## Crystals of space group Pmn2_1: formation energy, density of states near the Fermi level and mean nearest-neighbour distance

For 8 crystals of space group Pmn2_1, the formation energy, density of states near the Fermi level and mean nearest-neighbour distance listed here come from calculations with PBE, carried out in VASP 6.6.1. The mean atomic mass shown alongside follows from the formula alone and is not a calculated result. Calculations of this kind cannot tell whether all of these crystals can actually be made, and some of them exist only on paper.

| crystal | formation energy (eV/atom) | DOS within 0.2 eV of the Fermi level (states/eV per atom) | mean nearest-neighbour distance (Å) | mean atomic mass (u) |
|---|---|---|---|---|
| RuCS | 0.323 | 0.217 | 1.8653 | 48 |
| TiTaSiGe | -0.325 | 0.625 | 2.5979 | 82 |
| ZrIrSi2 | -0.723 | 0.419 | 2.5539 | 85 |
| In2SbN | 0.185 | 0.206 | 2.3613 | 91 |
| ZrTaSiGe | -0.352 | 0.448 | 2.6562 | 93 |
| PtIrSi2 | -0.732 | 0.135 | 2.4168 | 111 |
| HfTaSiGe | -0.292 | 0.528 | 2.6530 | 115 |
| Ta2SiPb | 0.379 | 0.529 | 2.5799 | 149 |

The density of states near the Fermi level spans a range from 0.135 states/eV per atom for PtIrSi2 up to 0.625 states/eV per atom for TiTaSiGe. There is a general trend linking the two properties. Crystals whose density of states near the Fermi level is higher mostly have a mean nearest-neighbour distance that is larger too. RuCS and PtIrSi2 go against the tendency: RuCS has the higher density of states near the Fermi level of the two (0.217 states/eV per atom against 0.135 states/eV per atom), while its mean nearest-neighbour distance is smaller (1.8653 Å against 2.4168 Å). The series TiTaSiGe 0.625 states/eV per atom, ZrTaSiGe 0.448 states/eV per atom, HfTaSiGe 0.528 states/eV per atom shows no steady trend in the density of states near the Fermi level as one element is swapped for its heavier group neighbours. Among the 4 entries that contain tantalum, the mean density of states near the Fermi level is 0.532 states/eV per atom, while for the others it is 0.244 states/eV per atom.